Crystals that contain iridium and their calculated densities of states near the Fermi level

Table 1 gives calculated values of densities of states near the Fermi level for 6 crystals that contain iridium. The calculations used PBEsol and were run in VASP 6.6.1. The geometries used here come from an earlier relaxation with LDA. Mean atomic masses are fixed by the composition. They do not depend on the calculations.

```
crystal,structure,DOS within 0.2 eV of the Fermi level (states/eV per atom),mean atomic mass (u)
Al6CuIrMo,I4mm,0.4,57
Mn3Cr3Ir2,P-6m2,1.2,88
Cr3Fe3Ir2,P-6m2,1.0,88
Cr3Co3Ir2,P-6m2,1.0,90
PdIrSi,P-62m,0.6,109
MnIr,P4/mmm,1.0,124
```

The mean atomic mass and the density of states near the Fermi level do not appear to be related in any clear way in these data.